I computed the product of resistivity and mean free path, formation energy and Drude plasma energy of 13 crystals with the fluorite structure at the r2SCAN level with the unnamed plane-wave code, and the table below summarizes the values.

<table>
<tr><th>crystal</th><th>resistivity × mean free path (×10⁻¹⁶ Ω m²)</th><th>formation energy (eV/atom)</th><th>Drude plasma energy (eV)</th></tr>
<tr><td>LaI2</td><td>14.9</td><td>-1.5452</td><td>2.075</td></tr>
<tr><td>TiH2</td><td>10.8</td><td>-0.5457</td><td>2.951</td></tr>
<tr><td>LaH2</td><td>17.4</td><td>-0.7389</td><td>3.966</td></tr>
<tr><td>NiSi2</td><td>13.7</td><td>-0.3515</td><td>5.389</td></tr>
<tr><td>PtSn2</td><td>14.6</td><td>-0.4405</td><td>5.894</td></tr>
<tr><td>IrSn2</td><td>12.1</td><td>-0.2973</td><td>5.984</td></tr>
<tr><td>CaSi2</td><td>12.9</td><td>0.5381</td><td>6.168</td></tr>
<tr><td>CoSi2</td><td>9.3</td><td>-0.4116</td><td>6.546</td></tr>
<tr><td>AuSn2</td><td>9.0</td><td>-0.0303</td><td>7.791</td></tr>
<tr><td>AgSn2</td><td>9.0</td><td>0.1310</td><td>8.360</td></tr>
<tr><td>ZnIn2</td><td>9.4</td><td>-0.0060</td><td>8.604</td></tr>
<tr><td>GaIn2</td><td>8.6</td><td>0.0199</td><td>8.620</td></tr>
<tr><td>LiGa2</td><td>7.2</td><td>0.0147</td><td>9.518</td></tr>
</table>

Of the crystals in the table, CaSi2 has the highest formation energy (0.5381 eV/atom) and LaI2 the lowest (-1.5452 eV/atom). As a rule, though with some exceptions, I find a higher formation energy for crystals whose Drude plasma energy is higher. The tendency does not hold for ZnIn2 and CaSi2. The Drude plasma energy of ZnIn2 is higher (8.604 eV, against 6.168 eV for CaSi2). Its formation energy is lower (-0.0060 eV/atom, against 0.5381 eV/atom).